The table lists the formation energy and mean nearest-neighbour distance of 11 crystals of space group Imm2, calculated with PET-MAD-S 1.6 in UPET 0.3.1. Unlike the other columns, the mean atomic mass requires no calculation beyond the formula.

| crystal | mean atomic mass (u) | formation energy (eV/atom) | mean nearest-neighbour distance (Å) |
|---|---|---|---|
| GeBi2Te2Se2 | 129.10 | -0.1671 | 2.7579 |
| ZnCd4Te5 | 115.30 | -0.5799 | 2.7603 |
| Na2Bi2Se3S | 91.61 | -0.8357 | 2.8889 |
| Hf4NbC3N2 | 87.09 | -1.4037 | 2.2555 |
| Ta3NbN4 | 86.47 | -1.3591 | 2.2136 |
| AlIn2As3 | 80.23 | -0.4524 | 2.5163 |
| HfTa2Nb2C5 | 78.63 | -0.8131 | 2.2314 |
| Zr4HfCN4 | 61.14 | -1.8221 | 2.2753 |
| Na2Li2AgBr2Cl3 | 43.39 | -1.6976 | 2.7094 |
| Al3B2As3P2 | 38.93 | -0.2510 | 2.2310 |
| Si3Ge3N8 | 29.59 | -0.5802 | 1.8496 |

In general, the mean nearest-neighbour distance is larger where the mean atomic mass is higher. The tendency fails for Ta3NbN4 and Na2Li2AgBr2Cl3. Although Ta3NbN4 has the higher mean atomic mass, 86.47 u against 43.39 u, its mean nearest-neighbour distance of 2.2136 Å is smaller than the 2.7094 Å of Na2Li2AgBr2Cl3. Na2Bi2Se3S and GeBi2Te2Se2 form another exception. Although GeBi2Te2Se2 has the higher mean atomic mass of the two, at 129.10 u compared with 91.61 u, its mean nearest-neighbour distance of 2.7579 Å is smaller than the 2.8889 Å of Na2Bi2Se3S.